Here are the volume per atom and density I calculated for 8 crystals that contain tellurium, using PBE as implemented in the unnamed code. The column with the mean atomic mass needs no calculation, as it is fixed by the formula.

| crystal | structure | volume per atom (Å³) | density (g/cm³) | mean atomic mass (u) |
|---|---|---|---|---|
| Be5Te | P321 | 12.08 | 4.0 | 28.8 |
| ScInTeSe | P6_3mc | 28.43 | 5.3 | 91.6 |
| CdTeSe3 | R-3m | 28.62 | 5.5 | 95.4 |
| ZnBe2Te5 | P-42m | 29.20 | 5.1 | 90.2 |
| TiTl2Te3 | C2/c | 31.74 | 7.3 | 139.9 |
| Hf3SnTe8 | C2/m | 34.98 | 6.6 | 139.6 |
| Bi6Te | P-1 | 35.78 | 9.2 | 197.4 |
| WTe3 | ReO3 type | 38.70 | 6.1 | 141.7 |

No crystal in the table has a volume per atom above that of WTe3, which is 38.70 Å³, or below that of Be5Te, which is 12.08 Å³. The volume per atom follows the mean atomic mass fairly well, in the sense that crystals whose mean atomic mass is higher mostly have a larger volume per atom too. Not every pair fits, though. ScInTeSe has a mean atomic mass of 91.6 u and ZnBe2Te5 one of 90.2 u, so ScInTeSe is the one with the higher mean atomic mass, and still its volume per atom of 28.43 Å³ is smaller than the 29.20 Å³ of ZnBe2Te5.